Layer spacing and mean nearest-neighbour distance of sheets that contain tungsten: Calculated Values

The layer spacing and mean nearest-neighbour distance of 7 sheets that contain tungsten were computed in SevenNet 0.13.0 at the SevenNet-0+D3(BJ) level and are listed here.

```
crystal	form	layer spacing (Å)	mean nearest-neighbour distance (Å)
WMoS4	2 layers	5.927	2.4058
WS2	2 layers	6.012	2.4099
WSeS	turned 180°, S over a hollow	6.130	2.4544
W2SeS3	2 layers	6.136	2.4231
W2MoSe3S3	2 layers	6.194	2.4438
WSe2	2 layers	6.420	2.5394
WTeS	2 layers	6.585	2.5253
```

In most pairs, the crystal with the larger mean nearest-neighbour distance also has the larger layer spacing. The tendency fails for WSeS and W2SeS3. Although WSeS has the larger mean nearest-neighbour distance, 2.4544 Å against 2.4231 Å, its layer spacing of 6.130 Å is smaller than the 6.136 Å of W2SeS3. At 2.5394 Å, the mean nearest-neighbour distance of WSe2 is the largest in the set, and at 2.4058 Å, that of WMoS4 is the smallest.